The table lists the densities of states near the Fermi level of 13 crystals that contain calcium. The values were calculated with r2SCAN in VASP. Before the calculations, all structures were relaxed with PBEsol. The mean atomic mass comes from the formula alone, not from the calculations.

\begin{tabular}{lrrr}
\hline
crystal & structure & DOS within 0.2 eV of the Fermi level (states/eV per atom) & mean atomic mass (u) \\
\hline
Ca2GaPb & Amm2 & 0.27 & 89 \\
CaPd2As2 & I4/mmm & 0.36 & 81 \\
CaCdO2 & P4/mmm & 0.06 & 46 \\
BaCaNb2O6 & P4/mmm & 0.24 & 46 \\
CaFe2P2 & I4/mmm & 0.38 & 43 \\
SrCaMo2O6 & P4/mmm & 0.34 & 42 \\
Ca2TiTaO6 & P4/mmm & 0.20 & 40 \\
CaMoSO2 & P4/mmm & 0.43 & 40 \\
Ca2P & R-3m & 0.50 & 37 \\
CaNbO3 & cubic perovskite & 0.23 & 36 \\
CaSi2 & CdI2 type & 0.17 & 32 \\
Ca2CuO3 & Immm & 0.11 & 32 \\
Ca2N & R-3m & 0.27 & 31 \\
\hline
\end{tabular}

In this table, the density of states near the Fermi level and the mean atomic mass show no clear relation. The lowest density of states near the Fermi level is found for CaCdO2, with 0.06 states/eV per atom. The highest is found for Ca2P, with 0.50 states/eV per atom.